Using the unnamed code, we computed the surface energy and work function of 13 films that contain carbon at the PBE level. The results are listed in the table.

```
crystal           crystal structure    film  surface energy (J/m²)  work function (eV)
Hf5C2N3(100)                   R-3m  11.2 Å                   3.30               4.739
SiGe6C(11-20)                  P3m1   5.8 Å                   0.65               4.686
Si3GeSnC3(11-20)               P3m1   8.4 Å                   0.77               4.657
TiC(001)                  rock salt  12.9 Å                   1.62               4.519
TaSi2SnC2(11-20)               P3m1   7.8 Å                   1.48               4.405
GeSn4C3(11-20)                  R3m   5.7 Å                   0.34               4.325
TiWCN(11-20)                   P3m1   5.8 Å                   2.98               4.212
Nb2CN(100)                     Imm2   7.5 Å                   2.67               3.950
Hf2TiWC4(010)                  C2/m   7.9 Å                   3.10               3.612
ZrZnAgC2(100)                 I-4m2   6.1 Å                   0.76               3.576
Ti6CN5(001)                    Cmmm  19.2 Å                   1.14               2.937
Hf3CN2(110)                  I4/mmm   4.6 Å                   1.66               2.698
LaC2(110)                    I4/mmm  16.8 Å                   0.55               2.373
```

Values of the work function span the interval between 2.373 eV, found for LaC2(110), and 4.739 eV, found for Hf5C2N3(100). The work function and the surface energy vary largely independently of one another in the present data.